### Calculated change in volume per atom and distance to the site's neighbours of point defects in crystals that contain selenium

We report the change in volume per atom and distance to the site's neighbours of 7 point defects in crystals that contain selenium, calculated at the PBEsol level with VASP.

```
crystal,crystal structure,defect,change in volume (%),mean distance to neighbours (Å)
Zn2Cd4Se3S3,P3m1,"As-doped, cell of 36 atoms",0.482,2.491
GaCuSe2,I-42d,12.5% Mg,2.891,2.556
Cd5Se2S3,R3m,20% In,3.508,2.631
CdCu2GeSe4,I-42m,"Hg-doped, cell of 32 atoms",3.133,2.643
SnSeS,Imma,"Sb-doped, cell of 24 atoms",-0.424,2.651
Ni3Pb2Se2,R-3m,12.5% Ga,-1.969,2.721
SnPb4TeSe4,R3m,25% Br,3.065,3.278
```

We find the smallest distance to the site's neighbours for As-doped Zn2Cd4Se3S3, 2.491 Å, and the largest for SnPb4TeSe4 with 25% Br, 3.278 Å. Across these crystals, change in volume per atom does not follow distance to the site's neighbours in any evident way. With a distance to the site's neighbours of 2.631 Å, Cd5Se2S3 with 20% In is close to Sb-doped SnSeS (2.651 Å). Their changes in volume per atom, however, are 3.508 % and -0.424 %.